Calculated effective hole mass, elastic constant C33 and Debye temperature of crystals that contain carbon

For 6 crystals that contain carbon, the effective hole mass, elastic constant C33 and Debye temperature were calculated with PBE using CP2K 2026.2. The results are given in the table below.

```
crystal,structure,hole mass (mₑ),C33 (GPa),elastic Debye temperature (K)
TaGaC2,R3m,1.677,263.28,389.8
VGaC2,R3m,0.943,269.81,523.7
Ge2PbC3,P3m1,0.276,314.23,495.6
SiSnC2,P3m1,0.500,390.30,653.7
LiCSN,P6_3mc,1.698,60.81,246.2
Sn2PbC3,P3m1,0.094,238.85,403.5
```

The elastic constant C33 tended to be higher where the Debye temperature was higher, with some exceptions. An exception was VGaC2, whose Debye temperature of 523.7 K exceeded the 495.6 K of Ge2PbC3, while its elastic constant C33 of 269.81 GPa was lower than the 314.23 GPa of Ge2PbC3. Of the crystals in the table, SiSnC2 had the highest elastic constant C33 (390.30 GPa) and LiCSN the lowest elastic constant C33 (60.81 GPa).